Table of net spin moment per atom and band gap for sheets that contain chromium

The net spin moment per atom and band gap below were calculated for 9 sheets that contain chromium with r2SCAN, using GPAW. Before these calculations, the crystal structures had been relaxed with PBEsol.

```json
[
  {"crystal": "Cr3CoS4Br4", "net moment per atom (μB)": 0.75, "band gap (eV)": 0.19},
  {"crystal": "CrCl3", "net moment per atom (μB)": 0.75, "band gap (eV)": 2.64},
  {"crystal": "CrAsSe4", "net moment per atom (μB)": 0.38, "band gap (eV)": 0.00},
  {"crystal": "CrWGe2Te6", "net moment per atom (μB)": 0.59, "band gap (eV)": 0.24},
  {"crystal": "CrWPb2Te6", "net moment per atom (μB)": 0.28, "band gap (eV)": 0.00},
  {"crystal": "CrBr3", "net moment per atom (μB)": 0.75, "band gap (eV)": 2.29},
  {"crystal": "NbCrSe4", "net moment per atom (μB)": 0.45, "band gap (eV)": 0.00},
  {"crystal": "CrClO", "net moment per atom (μB)": 1.00, "band gap (eV)": 1.72},
  {"crystal": "CrBr2Cl", "net moment per atom (μB)": 0.75, "band gap (eV)": 2.29}
]
```

The band gap averages 2.22 eV among the 3 crystals that contain chlorine and 0.45 eV among the rest. A larger band gap tends to go with a larger net spin moment per atom. CrCl3 goes against this: its band gap is larger than that of CrClO (2.64 eV against 1.72 eV), yet its net spin moment per atom is smaller (0.75 μB against 1.00 μB).